For 6 crystals of space group Pmm2 that contain germanium, the table gives the mean nearest-neighbour distance, density and shear modulus obtained from PET-OMat-S calculations in UPET. The column of mean atomic mass needs no calculation, since it follows from the formula.

| crystal | mean atomic mass (u) | mean nearest-neighbour distance (Å) | density (g/cm³) | shear modulus (GPa) |
|---|---|---|---|---|
| Si5Ge2SnC4 | 38 | 2.07 | 4.32 | 71 |
| Ge7Pb | 89 | 2.54 | 5.68 | 32 |
| ZrVSiGe | 61 | 2.59 | 6.12 | 49 |
| ZrNbSiGe | 71 | 2.68 | 6.67 | 40 |
| ZrTaSiGe | 93 | 2.67 | 8.80 | 41 |
| LaPt2SiGe | 126 | 2.65 | 10.94 | 34 |

The shear modulus ranges from 32 GPa for Ge7Pb to 71 GPa for Si5Ge2SnC4. The shear modulus and the mean atomic mass tend to move in opposite directions: crystals with a higher shear modulus mostly show a lower mean atomic mass. An exception is ZrTaSiGe against Ge7Pb: ZrTaSiGe has the higher shear modulus of the two (41 GPa against 32 GPa), yet its mean atomic mass of 93 u is higher than that of Ge7Pb (89 u). For ZrVSiGe 49 GPa, ZrNbSiGe 40 GPa, ZrTaSiGe 41 GPa, which differ only in one element taken further down its group, the shear modulus shows no steady trend.

Calculations of this kind do not show whether all of these crystals can be made, and some exist only on paper.